Crystals of four elements: density and effective electron mass

For 8 crystals of four elements, we compute the density and effective electron mass with PBEsol+D3, using SIESTA, and collect the results in the table below.

| crystal | density (g/cm³) | electron mass (mₑ) |
|---|---|---|
| GaAg2BTe4 (I-4) | 6.33 | 0.09 |
| GaAg2BSe4 (I-4) | 5.97 | 0.11 |
| Mg3Cd4Te6Se (Cm) | 5.11 | 0.12 |
| Zn3CdSe2S2 (Cmm2) | 5.03 | 0.13 |
| MgZn4SeS4 (R3m) | 4.02 | 0.17 |
| SiPbCS (R3m) | 5.36 | 0.26 |
| Al3In2As3P2 (R3m) | 4.16 | 0.36 |
| SrBiIO2 (Cmcm) | 6.89 | 0.53 |

SrBiIO2 has the highest density in the table (6.89 g/cm³), and MgZn4SeS4 has the lowest density (4.02 g/cm³). Sorting the crystals by effective electron mass does not bring the density into any clear order.